The values below are density, band gap and formation energy of 8 crystals that contain phosphorus, computed with PBE+D3 as implemented in CP2K.

| crystal | density (g/cm³) | band gap (eV) | formation energy (eV/atom) |
|---|---|---|---|
| In5Sb4P (R3m) | 5.4 | 0.00 | −0.10 |
| AlGaSbP (Pm) | 4.2 | 0.00 | −0.28 |
| LiP2HO6 (R32) | 4.0 | 2.81 | −1.47 |
| Ga3InP4 (Amm2) | 4.2 | 0.91 | −0.41 |
| InP (wurtzite) | 4.6 | 0.53 | −0.25 |
| MgCuPBr (P4/mmm) | 4.4 | 0.00 | −0.27 |
| NaSrP (P-62m) | 3.1 | 1.32 | −0.88 |
| Al2Ga2Sb3P (Pm) | 4.5 | 0.00 | −0.20 |

Of all entries, In5Sb4P has the highest density, 5.4 g/cm³, and NaSrP the lowest, 3.1 g/cm³. As a tendency, the formation energy grows with the density across these crystals. Against this tendency, LiP2HO6 combines a higher density than NaSrP (4.0 g/cm³ against 3.1 g/cm³) with a formation energy that is lower (−1.47 eV/atom against −0.88 eV/atom). A mean density of 4.7 g/cm³ holds for the 3 crystals that contain indium, and a mean of 4.0 g/cm³ for all others.

These calculations do not show whether all of these crystals can be made, and some exist only on paper.